# Crystals of space group P6_3mc that contain sulfur: band gap and lattice parameter a

For 9 crystals of space group P6_3mc that contain sulfur, the band gap and lattice parameter a were calculated with optB88-vdW using CP2K, and the results are collected below. The mean atomic mass in the table is not a calculated result. It follows directly from the formula.

```
crystal  band gap (eV)  a (Å)  mean atomic mass (u)
Al2SeS             1.3  3.688                 41.25
SnS2               0.8  3.750                 60.94
GaInS2             0.7  3.770                 62.17
CdS                0.9  4.215                 72.23
HfS2               1.2  3.637                 80.87
MoTeS              0.4  3.401                 85.20
TaSeS              0.0  3.405                 97.33
ReTeS              0.0  3.343                115.29
HgS                0.0  4.260                116.33
```

No clear link between the band gap and the lattice parameter a shows up in these results. Of all the crystals listed, HgS comes out with the largest lattice parameter a (4.260 Å), while ReTeS has the smallest (3.343 Å).